Lattice parameter a and effective electron mass of crystals of space group P2 that contain oxygen

The following table gives the lattice parameter a and effective electron mass of 14 crystals of space group P2 that contain oxygen, as calculated with PBEsol in VASP.

```
crystal,a (Å),electron mass (mₑ)
SiGeSnPbO8,4.4952,0.176
TaNbAl2O8,4.5338,1.599
HfGe3O8,4.5457,0.327
TiSn3O8,4.7055,0.319
MgCdMo2O8,4.8530,1.767
Zr3HfO8,4.9647,1.458
Li6SbAsO8,5.0057,0.598
Li6BiAsO8,5.0884,0.681
AuBiTe2O8,5.2055,0.707
TiSiGeO6,5.2871,2.840
ZrSiGeO6,5.3252,0.742
HfSiGeO6,5.3277,0.644
ZrHfSiO6,5.7003,0.605
K6BiSbO8,5.8352,0.519
```

No clear relation between the lattice parameter a and the effective electron mass was evident in this table.